**Table of volume per atom and density for crystals of space group Pc that contain phosphorus**

We calculated the volume per atom and density of 10 crystals of space group Pc that contain phosphorus with MACE-MPA-0. The calculations were run in MACE 0.3.16. The results are in the table.

| crystal | volume per atom (Å³) | density (g/cm³) |
|---|---|---|
| Zn2SiGeP4 | 20.146 | 3.66 |
| Nb2AsP | 16.486 | 7.35 |
| TaAsP4O10 | 15.126 | 3.70 |
| TaNbAsP | 16.504 | 9.55 |
| Ga4As3P | 22.889 | 4.85 |
| AlGaInP3 | 22.697 | 3.71 |
| AlGaIn2P4 | 23.736 | 3.94 |
| TaBiP4O10 | 15.395 | 4.54 |
| Cd2GeSnAsP3 | 25.821 | 4.69 |
| GaInAsP | 25.024 | 4.82 |

The volume per atom is largest for Cd2GeSnAsP3, at 25.821 Å³. It is smallest for TaAsP4O10, at 15.126 Å³. The volume per atom does not tell us much about the density in this table. There is no clear pattern. The density follows from two numbers. These are the mean atomic mass in u and the volume per atom in Å³. Their ratio times 1.6605 gives the density in g/cm³. The mean volume per atom is 15.675 Å³ for the 3 crystals that contain tantalum. It is 22.400 Å³ for the other crystals.